**Table of density of states near the Fermi level and outward shift of the neighbours: sulfur vacancies**

Each row below is one of 16 sulfur vacancies, with its density of states near the Fermi level and outward shift of the neighbours as calculated by VASP using PBE+D3(BJ).

```
crystal    crystal structure                                               defect  DOS within 0.4 eV of the Fermi level (states/eV per atom)  mean outward shift of neighbours (Å)
TiSnSeS3                  Pm            S vacancy (site 1 of 3), cell of 23 atoms                                                       0.26                                  0.37
TiS2               CdI2 type                          S vacancy, cell of 26 atoms                                                       0.35                                  0.29
TaWS4                  P-3m1            S vacancy (site 1 of 4), cell of 35 atoms                                                       0.29                                  0.17
NbMoSe2S2               P3m1           S vacancy (next to 3 Nb), cell of 23 atoms                                                       0.30                                  0.13
ZrMoS4                  Pmma  S vacancy (next to 1 Mo and 2 Zr), cell of 23 atoms                                                       0.50                                  0.12
W3MoTe4S4                 Pm            S vacancy (site 1 of 4), cell of 23 atoms                                                       0.36                                  0.09
TiMoSe2S2               P3m1            S vacancy (site 2 of 4), cell of 35 atoms                                                       0.34                                  0.07
NbMo3S8                P-6m2            S vacancy (site 4 of 4), cell of 35 atoms                                                       0.21                                  0.06
Pt3SeS5                 P3m1            S vacancy (site 3 of 5), cell of 35 atoms                                                       0.22                                  0.04
ZrTiSe2S2              P-3m1                          S vacancy, cell of 23 atoms                                                       0.40                                  0.04
NbMo3SeS7               P3m1            S vacancy (site 3 of 7), cell of 35 atoms                                                       0.25                                  0.01
TiMoS4                 P-6m2           S vacancy (next to 3 Mo), cell of 23 atoms                                                       0.32                                 −0.02
VMoS4                  P-6m2           S vacancy (next to 3 Mo), cell of 23 atoms                                                       0.36                                 −0.02
VWS4                   P-6m2            S vacancy (next to 3 W), cell of 23 atoms                                                       0.34                                 −0.04
NbW3SeS7                  Pm            S vacancy (site 7 of 7), cell of 23 atoms                                                       0.21                                 −0.05
ReMoSn2S8               P3m1            S vacancy (site 1 of 8), cell of 35 atoms                                                       0.33                                 −0.06
```

In this table, density of states near the Fermi level and outward shift of the neighbours do not appear to be related in any clear way. Grouping the rows helps here: the crystals that contain niobium, 4 in all, have a mean density of states near the Fermi level of 0.24 states/eV per atom, and the others have a mean of 0.34 states/eV per atom.